Here 7 point defects in crystals that contain boron appear with their density of states near the Fermi level, change in volume per atom and substitution energy, each computed with r2SCAN+SOC using the unnamed code.

```
crystal  crystal structure                      defect  DOS within 0.4 eV of the Fermi level (states/eV per atom)  change in volume (%)  substitution energy (eV)
NbB2                P6/mmm   W-doped, cell of 54 atoms                                                      0.341                −0.344                      2.15
HfB2                P6/mmm  Ta-doped, cell of 24 atoms                                                      0.129                −1.170                      1.07
ZrB2                P6/mmm  Nb-doped, cell of 24 atoms                                                      0.144                −1.434                      0.93
YB4                 P4/mbm  Sc-doped, cell of 40 atoms                                                      0.114                −0.888                      0.73
VB2                 P6/mmm  Ta-doped, cell of 24 atoms                                                      0.378                 2.599                      0.50
VMoB4                 Pmmm  Nb-doped, cell of 24 atoms                                                      0.429                 2.236                      0.14
W2B                 I4/mcm  Nb-doped, cell of 24 atoms                                                      0.484                 0.679                     −0.49
```

The density of states near the Fermi level peaks at 0.484 states/eV per atom for Nb-doped W2B and bottoms out at 0.114 states/eV per atom for Sc-doped YB4. In most pairs of crystals, the one with the higher density of states near the Fermi level also has the larger change in volume per atom. Nb-doped ZrB2 breaks the pattern relative to Sc-doped YB4. Its density of states near the Fermi level is higher (0.144 states/eV per atom against 0.114 states/eV per atom), and still its change in volume per atom is smaller (−1.434 % against −0.888 %). Likewise, Nb-doped W2B shows a higher density of states near the Fermi level than Ta-doped VB2 (0.484 states/eV per atom versus 0.378 states/eV per atom) and still has a change in volume per atom (0.679 %) that is smaller than that of Ta-doped VB2 (2.599 %). The defects are neutral, and their energies refer to atoms exchanged with the pure elements.